**Computed mean nearest-neighbour distance and surface energy in films with (110) faces**

The following 10 films with (110) faces are listed with their mean nearest-neighbour distance and surface energy, as calculated with MACE-MPA-0 in the program MACE 0.3.16.

| crystal | crystal structure | film | mean nearest-neighbour distance (Å) | surface energy (J/m²) |
|---|---|---|---|---|
| Li4PC2N3(110) | Amm2 | 6.0 Å | 1.5864 | 0.2 |
| In(110) | bcc | 13.4 Å | 3.2647 | 0.3 |
| GaSb(110) | zinc blende | 13.0 Å | 2.6617 | 0.4 |
| Mg2P2O7(110) | C2/m | 15.0 Å | 1.6310 | 0.5 |
| NiPtSi2(110) | P4mm | 9.2 Å | 2.3771 | 0.9 |
| Al2CoCu(110) | Cmme | 8.5 Å | 2.4490 | 1.5 |
| NbC(110) | zinc blende | 5.1 Å | 2.0370 | 1.9 |
| Ni(110) | fcc | 3.7 Å | 2.3694 | 2.4 |
| TiRu(110) | CsCl type | 6.5 Å | 2.6416 | 2.4 |
| FeNi(110) | P4/mmm | 10.7 Å | 2.4823 | 2.6 |

The surface energy ranges from 0.2 J/m² for Li4PC2N3(110) to 2.6 J/m² for FeNi(110). The surface energy does not follow the mean nearest-neighbour distance in any clear way for these crystals.